# Computed electron affinity, ionisation energy and band gap across films that contain aluminium

Below are 17 films that contain aluminium. For each, the table gives electron affinity, ionisation energy and band gap, calculated with PBEsol in GPAW 26.7.0. Before these calculations, the crystal structures had been relaxed with another method, PBE.

```
crystal          crystal structure                    film  electron affinity (eV)  ionisation energy (eV)  band gap (eV)
GaAlN2(11-20)                 P3m1                   6.3 Å                    3.72                   5.914           2.20
AlN(10-10)                wurtzite                  13.6 Å                    3.02                   5.710           2.69
GaAlP2(100)                  P-4m2                   5.8 Å                    5.13                   5.598           0.47
Al2AsP(11-20)                 P3m1                   6.0 Å                    4.53                   5.591           1.06
AlGa2P3(11-20)                P3m1                   5.8 Å                    5.09                   5.569           0.48
AlGa4P5(100)                  Imm2                   5.8 Å                    5.05                   5.522           0.47
Al4GaP5(100)                   I-4                  13.1 Å                    4.67                   5.519           0.85
AlGa2InP4(010)                  Cm                   9.9 Å                    4.01                   5.480           1.47
AlGa3AsP3(010)                  Cm                   5.9 Å                    4.94                   5.387           0.44
Al3Ga2As5(100)                   –  8 Å, As at the surface                    4.13                   5.244           1.12
Al2SbAs(11-20)                P3m1                   8.4 Å                    3.88                   5.199           1.32
AlGaAsN(11-20)                P3m1                   7.2 Å                    4.61                   5.072           0.47
AlGaSbP(11-20)                 R3m                   8.3 Å                    4.14                   5.058           0.91
AlIn2As3(010)                   Cc                  12.8 Å                    4.09                   4.955           0.86
AlSb(110)              zinc blende                  19.8 Å                    4.22                   4.865           0.65
AlGa2SbP2(100)               I-4m2                   4.1 Å                    3.84                   4.775           0.93
AlGaBiSb(11-20)                R3m                   9.0 Å                    3.92                   4.491           0.57
```

The largest band gap belongs to AlN(10-10) (2.69 eV). The smallest band gap belongs to AlGa3AsP3(010) (0.44 eV). In most cases, the electron affinity is smaller when the band gap is larger. This is a tendency, not a law. Al2AsP(11-20) goes against this. Its band gap is larger than that of AlGaBiSb(11-20), 1.06 eV against 0.57 eV. Yet its electron affinity is larger: 4.53 eV against 3.92 eV.